A table of crystals of the CsCl type with their lattice parameter a, transverse speed of sound and longitudinal speed of sound

Below are 8 crystals of the CsCl type. Their lattice parameter a, transverse speed of sound and longitudinal speed of sound come from AM05 calculations carried out in SIESTA.

| crystal | a (Å) | transverse speed of sound (km/s) | longitudinal speed of sound (km/s) |
|---|---|---|---|
| AlNi | 2.862 | 3.6 | 6.806 |
| MgAg | 3.296 | 2.4 | 4.385 |
| ScAg | 3.383 | 2.3 | 4.645 |
| SrCd | 3.978 | 1.8 | 3.194 |
| CsCl | 4.128 | 1.5 | 2.741 |
| CsBr | 4.310 | 1.4 | 2.422 |
| CsI | 4.586 | 1.3 | 2.185 |
| CsAu | 4.198 | 1.1 | 1.862 |

Comparing any two crystals, the one with the larger lattice parameter a usually has the lower transverse speed of sound. The tendency does not hold for CsBr and CsAu. Although CsBr has the larger lattice parameter a, 4.310 Å compared with 4.198 Å, its transverse speed of sound of 1.4 km/s is higher than the 1.1 km/s of CsAu. One element descends its group in the series CsCl 4.128 Å, CsBr 4.310 Å, CsI 4.586 Å, and the lattice parameter a becomes larger at each step.